Using the unnamed code and r2SCAN, we calculated the mean nearest-neighbour distance and density for 7 crystals that contain carbon, and the table shows the results. The mean atomic mass is not a calculated result. It follows directly from each crystal's formula.

```
crystal	mean nearest-neighbour distance (Å)	density (g/cm³)	mean atomic mass (u)
Si2C (Fd-3m)	2.0387	3.42	23
Ag2CO3 (P2_1/m)	1.5970	6.10	46
Ti3Nb3C4 (P3m1)	2.1333	6.09	47
Ag2CS3 (Cmc2_1)	1.9771	4.59	54
Zr2HfC3 (I4/mmm)	2.3321	8.53	66
Ta5V2SiC6 (R3m)	2.1942	11.51	79
Ta3P2C (R32)	2.4260	11.82	103
```

No crystal in the table exceeds the mean nearest-neighbour distance of Ta3P2C, at 2.4260 Å, and none falls below that of Ag2CO3, at 1.5970 Å. There is a clear tendency here for a larger mean nearest-neighbour distance to come with a higher mean atomic mass. Si2C and Ag2CO3 go against this trend. Si2C has the larger mean nearest-neighbour distance (2.0387 Å against 1.5970 Å), yet its mean atomic mass is lower, at 23 u against 46 u.